A survey of defect formation energy, maximum shift of a host atom and maximum gap near the Fermi level in point defects in crystals that contain arsenic

What follows is a table of 15 point defects in crystals that contain arsenic, each given with its defect formation energy, maximum shift of a host atom and maximum gap near the Fermi level. None of these figures was measured: they come from calculations with r2SCAN, carried out in VASP.

```
crystal,crystal structure,defect,defect formation energy (eV),max. shift of a host atom (Å),max. gap near the Fermi level (eV)
Al3As2P,Imm2,"As-on-P antisite, cell of 30 atoms",0.2,0.063,1.8
Al2Ga4As3P3,Pm,"Al-on-Ga antisite (next to 2 As and 2 P), cell of 24 atoms",-0.4,0.006,1.6
AlGa2As3,Imm2,"Al-on-Ga antisite, cell of 30 atoms",-0.3,0.003,1.6
GaAlAs2,Cm,"Al-on-Ga antisite (site 1 of 2), cell of 32 atoms",-0.4,0.006,1.4
BAs,zinc blende,"B-on-As antisite, cell of 32 atoms",3.0,0.242,1.2
Mg6SbAs3,Cm,"Mg vacancy (site 1 of 6), cell of 29 atoms",2.4,0.252,1.1
Si3As4,P-43m,"Si vacancy, cell of 27 atoms",1.0,0.801,0.7
Al3SbAsP,P3m1,"As-on-P antisite, cell of 24 atoms",0.1,0.062,0.7
AlGa4As5,Cm,"As vacancy (site 3 of 5), cell of 29 atoms",3.9,0.695,0.6
AlIn6As6P,Cm,"In vacancy (site 5 of 6), cell of 27 atoms",4.0,0.371,0.5
Al2Ga3As4P,R3m,"P-on-Al antisite (next to 1 As and 3 P), cell of 30 atoms",3.3,0.098,0.5
Ga6SbAs5,Cm,"Sb-on-As antisite (site 3 of 5), cell of 24 atoms",0.6,0.132,0.4
B2AsP,P-4m2,"As-on-B antisite, cell of 32 atoms",4.5,0.371,0.4
In6As5P,Cm,"In vacancy (site 6 of 6), cell of 23 atoms",4.0,0.221,0.3
RbZn4As3,P4/mmm,"As-on-Zn antisite, cell of 32 atoms",2.2,0.190,0.3
```

The spread in maximum shift of a host atom is bounded by the Al-on-Ga antisite in AlGa2As3, at 0.003 Å, and the Si vacancy in Si3As4, at 0.801 Å. As a rule, though not without exceptions, the defect formation energy rises with the maximum shift of a host atom. One departure from the rule concerns the Si vacancy in Si3As4 and the In vacancy in In6As5P. Although the Si vacancy in Si3As4 has the larger maximum shift of a host atom (0.801 Å, compared with 0.221 Å), its defect formation energy of 1.0 eV is lower than the 4.0 eV of the In vacancy in In6As5P. The defects considered here are neutral, and their energies refer to atoms exchanged with the pure elements.